Calculated elastic constant C12 and Young's modulus of crystals of three elements

This table reports calculated elastic constant C12 and Young's modulus for 12 crystals of three elements. The calculations were made with PBEsol in Quantum ESPRESSO.

| crystal | structure | C12 (GPa) | Young's modulus (GPa) |
|---|---|---|---|
| Sc4CN3 | Pm-3m | 102.8 | 342.2 |
| Sr3SbN | Pm-3m | 20.5 | 97.1 |
| Ti2SiN | P6_3/mmc | 114.4 | 307.1 |
| RbCaF3 | cubic perovskite | 21.8 | 71.9 |
| CsInS2 | R-3m | 35.3 | 57.2 |
| SrSnO3 | cubic perovskite | 83.0 | 239.5 |
| ZnHgSe2 | P-4m2 | 33.1 | 52.6 |
| Ga2CoRu | Heusler | 161.1 | 257.0 |
| BaFeO3 | cubic perovskite | 115.7 | 254.6 |
| Al2CO | P-4m2 | 80.5 | 231.1 |
| KYTe2 | R-3m | 16.1 | 46.3 |
| Al3GaSb4 | P-4m2 | 22.4 | 75.5 |

- The elastic constant C12 ranges from 16.1 GPa for KYTe2 to 161.1 GPa for Ga2CoRu.
- As a tendency, the Young's modulus and the elastic constant C12 rise together: the crystals whose Young's modulus is higher are mostly those whose elastic constant C12 is higher.
- Compared with CsInS2, Sr3SbN has a higher Young's modulus, 97.1 GPa against 57.2 GPa. Its elastic constant C12, however, is lower: 20.5 GPa for Sr3SbN and 35.3 GPa for CsInS2.
- Another case I found runs against the trend as well. For Sc4CN3 the Young's modulus is 342.2 GPa and for Ga2CoRu it is 257.0 GPa, so Sc4CN3 has the higher Young's modulus. Even so, the elastic constant C12 of Sc4CN3, 102.8 GPa, is lower than that of Ga2CoRu, 161.1 GPa.